**Minimum direct gaps: calculated values for crystals that contain lithium**

For 9 crystals that contain lithium, the minimum direct gaps were calculated with r2SCAN+D3(BJ) in GPAW 26.7.0. The results are listed in the table below. The structures used here come from an earlier relaxation with PBE+D3(BJ). No calculation is involved in the mean atomic mass, which follows from the composition given by the formula.

```
crystal,structure,minimum direct gap (eV),mean atomic mass (u)
LiH2N,P-42_1m,4.5,6
LiH2N,I-4,4.3,6
LiH2N,Fddd,4.1,6
KLiH2O2,C2,4.1,13
LiH2N,P4_2/ncm,4.1,6
LiS2ClO2,Imm2,2.5,23
LiBiI4,C2/m,2.4,121
LiCuBr2,P-4m2,2.2,58
LiInO2,P4/nmm,1.7,38
```

LiH2N (P-42_1m) has the largest minimum direct gap in the table (4.5 eV). The smallest minimum direct gap is found for LiInO2 (1.7 eV). In most of the table, where the mean atomic mass is higher, the minimum direct gap is smaller.

LiBiI4 and LiInO2 run against this tendency. Although the mean atomic mass of LiBiI4 is higher, 121 u as against 38 u, its minimum direct gap (2.4 eV) is larger than that of LiInO2 (1.7 eV). The mean minimum direct gap is 4.2 eV for the 5 crystals that contain hydrogen and 2.2 eV for all others.